Here we look at 17 single layers. For each one, the table gives the minimum direct gap, effective electron mass, effective hole mass and energy above the bulk, calculated with r2SCAN+rVV10 using VASP.

```
crystal      minimum direct gap (eV)  electron mass (mₑ)  hole mass (mₑ)  energy above the bulk (J/m²)
GeO                              2.8                0.40           7.993                          0.62
NbSn2BiO6                        3.1                8.33           2.397                          0.25
ZrNCl                            2.5                0.54           2.287                          0.24
B2O3                             6.9                0.66           1.223                          0.30
PbI2                             3.3                0.28           1.117                          0.17
Hg2MoO4                          2.8                0.51           0.806                          0.66
MoTeSe                           1.4                0.57           0.758                          0.40
BN                               5.4                0.94           0.651                          0.36
MoTe4Br                          1.3                0.46           0.650                          0.30
MoTe2                            1.2                0.52           0.626                          0.34
GaInSe3                          0.8                0.16           0.569                          0.31
Ge5Sn3Se4S4                      1.3                0.29           0.465                          0.51
BiSbTe2S                         1.3                0.11           0.292                          0.30
PbBi2Te4                         1.5                0.11           0.266                          0.30
ScInTe3                          1.0                0.32           0.239                          0.26
GeH                              1.6                0.07           0.112                          0.16
SnPbTe2                          1.1                0.11           0.094                          0.43
```

Of all the crystals in the table, NbSn2BiO6 has the largest effective electron mass, 8.33 mₑ, and GeH has the smallest, 0.07 mₑ. There is a tendency here: a larger effective electron mass usually goes along with a larger effective hole mass. The trend is not followed by BN and GeO. The effective electron mass of BN is larger (0.94 mₑ, against 0.40 mₑ for GeO), while the effective hole mass of BN, at 0.651 mₑ, is smaller than the 7.993 mₑ of GeO. We can split the table into two groups: 3 crystals that contain tin, with a mean effective electron mass of 2.91 mₑ, and the rest, with a mean of 0.40 mₑ.